Listed below are 11 crystals that contain arsenic. For each, the volume per atom and density were obtained by calculation with PBE in VASP.

```
crystal,volume per atom (Å³),density (g/cm³)
Al2Ga3AsP4 (Imm2),21.4,3.587
Al3InB2As6 (Cm),21.0,4.399
BaSrCd4As4 (P-3m1),27.4,5.902
Al6SbAs2P3 (Pm),23.1,3.151
LaAs (rock salt),29.7,5.981
Ga7As5N2 (R3m),20.3,5.216
Al2GaInAsP3 (Ima2),22.8,3.699
Al8In2Sb4AsP5 (Cm),25.6,3.777
Ga4As3N (R3m),20.7,5.189
NiAs2S6 (P-31m),18.5,3.994
GaSbAsN (Pm),20.2,5.764
```

No systematic dependence of the volume per atom on the density can be discerned among the crystals listed. Dividing the mean atomic mass of a crystal by its volume per atom gives its density. The factor 1.6605 converts u per Å³ into g/cm³. The mean density is 3.554 g/cm³ over the 4 crystals that contain phosphorus and 5.206 g/cm³ over the remaining ones. With respect to the density, the extremes are LaAs at 5.981 g/cm³ and Al6SbAs2P3 at 3.151 g/cm³. It is common for PBE to overestimate volumes slightly, which leads to densities that are slightly too low.